## Band gaps for a set of crystals of space group P3m1 that contain arsenic

For 7 crystals of space group P3m1 that contain arsenic, we calculated the band gaps with LDA, using PySCF. The results are collected in the table. Note the two steps: the structures were relaxed with PBE, and the properties were calculated afterwards with a different method. The mean atomic mass follows from the formula of each crystal, so it is not a calculated result.

\begin{tabular}{lrr}
\hline
crystal & band gap (eV) & mean atomic mass (u) \\
\hline
K2Sn2SbAs & 0.24 & 85.38 \\
CdHgAsCl & 0.00 & 105.84 \\
In6SbAs4P & 0.00 & 95.11 \\
AlGa2As3 & 0.33 & 65.20 \\
AlGa2AsP2 & 1.05 & 50.55 \\
Ga5InAs3P3 & 0.23 & 65.09 \\
Ga2InAs3 & 0.00 & 79.84 \\
\hline
\end{tabular}

In most cases, the crystals whose mean atomic mass is higher are those whose band gap is smaller. Not every pair fits. Take K2Sn2SbAs (mean atomic mass 85.38 u, band gap 0.24 eV) and Ga5InAs3P3 (mean atomic mass 65.09 u, band gap 0.23 eV): K2Sn2SbAs has the higher mean atomic mass, yet its band gap is larger. If you split the table into the 3 crystals that contain indium and the rest, the mean band gap is 0.08 eV for the first group and 0.41 eV for the second.